**Defect formation energy and outward shift of the neighbours of point defects in crystals that contain scandium, as calculated**

What you see in the table are the defect formation energy and outward shift of the neighbours of 11 point defects in crystals that contain scandium, calculated with PET-OMat-S using UPET.

| crystal | crystal structure | defect | defect formation energy (eV) | mean outward shift of neighbours (Å) |
|---|---|---|---|---|
| ScBiSb2Te6 | – | Te vacancy (site 2 of 6), sheet, cell of 19 atoms | 1.49 | −0.11 |
| ScAuGe | P6_3mc | Sc-on-Ge antisite, cell of 36 atoms | 1.75 | 0.04 |
| ScGaN2 | R-3m | N vacancy, cell of 27 atoms | 3.08 | 0.00 |
| ScN | zinc blende | N vacancy, cell of 31 atoms | 3.53 | 0.07 |
| YSc2InN4 | I-4m2 | In vacancy, cell of 31 atoms | 3.91 | 0.11 |
| ScAlCu2O4 | P2/m | Cu-on-Al antisite, cell of 32 atoms | 5.91 | 0.16 |
| Sc2GaN3 | P3m1 | Ga vacancy (site 1 of 2), cell of 35 atoms | 6.07 | 0.49 |
| ScAlInN3 | P3m1 | Sc vacancy, cell of 23 atoms | 8.27 | 0.11 |
| ScTaC2 | R-3m | Ta vacancy, cell of 27 atoms | 9.00 | 0.13 |
| ScAl5N6 | R3 | Al vacancy (site 2 of 3), cell of 23 atoms | 9.02 | 0.30 |
| Sc2Sn2O7 | Fd-3m | Sc vacancy, cell of 43 atoms | 12.36 | 0.20 |

As a rough pattern, crystals with a larger outward shift of the neighbours also tend to have a higher defect formation energy, though not every pair follows it. The Cu-on-Al antisite in ScAlCu2O4 and the Sc vacancy in ScAlInN3 go against the trend. The Cu-on-Al antisite in ScAlCu2O4 has the larger outward shift of the neighbours of the two (0.16 Å versus 0.11 Å), but its defect formation energy of 5.91 eV is lower than the 8.27 eV we get for the Sc vacancy in ScAlInN3. The outward shift of the neighbours is largest for the Ga vacancy in Sc2GaN3 (0.49 Å) and smallest for the Te vacancy in ScBiSb2Te6 (−0.11 Å). All defects here are neutral. Their energies assume that atoms are exchanged with the pure elements.